Crystals of space group I-42d that contain oxygen: band gaps

For 8 crystals of space group I-42d that contain oxygen, we calculated the band gaps with r2SCAN, using GPAW, and collect the results here. The mean atomic mass is not a calculated result but follows from the formula.

\begin{tabular}{lrr}
\hline
crystal & mean atomic mass (u) & band gap (eV) \\
\hline
ZnCuO2 & 40.23 & 0.000 \\
Zn2SiO4 & 31.83 & 3.410 \\
ZnSnO2 & 54.02 & 0.308 \\
SiO2 & 20.03 & 6.601 \\
MgZnO2 & 30.42 & 2.583 \\
NaInO2 & 42.45 & 1.905 \\
CO2 & 14.67 & 8.558 \\
GeO2 & 34.88 & 4.446 \\
\hline
\end{tabular}

Across the table, mean atomic mass and band gap mostly move in opposite directions, a higher mean atomic mass usually meaning a smaller band gap. GeO2 runs against this trend: its mean atomic mass is higher than that of MgZnO2 (34.88 u against 30.42 u), yet its band gap, at 4.446 eV, is larger than the 2.583 eV of MgZnO2.